For 11 crystals of space group P4/nmm, minimum direct gaps were calculated with G0W0@PBEsol using VASP. The results are tabulated below. The crystal structures were relaxed beforehand with PBEsol. Mean atomic masses are taken from the formulas, not from the calculations.

| crystal | minimum direct gap (eV) | mean atomic mass (u) |
|---|---|---|
| KLiS | 4.838 | 26.0 |
| CaClF | 8.905 | 31.5 |
| NaCuS | 0.926 | 39.5 |
| YClO | 6.692 | 46.8 |
| SrClF | 8.626 | 47.4 |
| KLiTe | 3.788 | 57.9 |
| WO3 | 1.217 | 58.0 |
| CsNaS | 4.253 | 62.7 |
| LaClO | 6.668 | 63.5 |
| BaClF | 7.917 | 63.9 |
| CsKS | 3.944 | 68.0 |

There is no evident relation between the mean atomic mass and the minimum direct gap among the crystals listed. CaClF has the largest minimum direct gap in the table, 8.905 eV. The smallest minimum direct gap, 0.926 eV, belongs to NaCuS. Similar mean atomic mass does not mean similar minimum direct gap: CsNaS and BaClF have 62.7 u and 63.9 u, but 4.253 eV and 7.917 eV. The series CaClF 8.905 eV, SrClF 8.626 eV, BaClF 7.917 eV varies one element down a group, and the minimum direct gap goes down with every step.